# Computed minimum direct gap, mean nearest-neighbour distance and electron affinity in films with (110) faces that contain antimony

Calculations with r2SCAN, performed in the unnamed plane-wave code, provide the minimum direct gap, mean nearest-neighbour distance and electron affinity of the 9 films with (110) faces that contain antimony gathered in the following table.

| crystal | crystal structure | film | minimum direct gap (eV) | mean nearest-neighbour distance (Å) | electron affinity (eV) |
|---|---|---|---|---|---|
| GaSb(110) | – | 9 Å, Sb at the surface | 1.30 | 2.630 | 3.92 |
| ScPdSb(110) | half-Heusler | 4.4 Å | 0.66 | 2.583 | 3.44 |
| Sr2MgSb2(110) | Cmc2_1 | 9.2 Å | 1.07 | 2.962 | 2.09 |
| In5Sb3P2(110) | – | 12 Å, P at the surface | 0.48 | 2.701 | 4.53 |
| In2SbP(110) | – | 8 Å, Sb at the surface | 1.05 | 2.587 | 3.67 |
| AuSbTe(110) | C2/c | 4.2 Å | 0.88 | 2.696 | 3.88 |
| GaAlSb2(110) | I-42d | 13.0 Å | 1.27 | 2.650 | 4.00 |
| InSb(110) | – | 12 Å, Sb at the surface | 0.86 | 2.836 | 3.98 |
| Ga2SbAs(110) | – | 9 Å, As at the surface | 1.01 | 2.518 | 3.96 |

The minimum direct gap does not follow the electron affinity in any recognizable way across these crystals. Although the electron affinity of GaSb(110) (3.92 eV) is close to that of AuSbTe(110) (3.88 eV), the minimum direct gap is quite different: 1.30 eV for GaSb(110) against 0.88 eV for AuSbTe(110).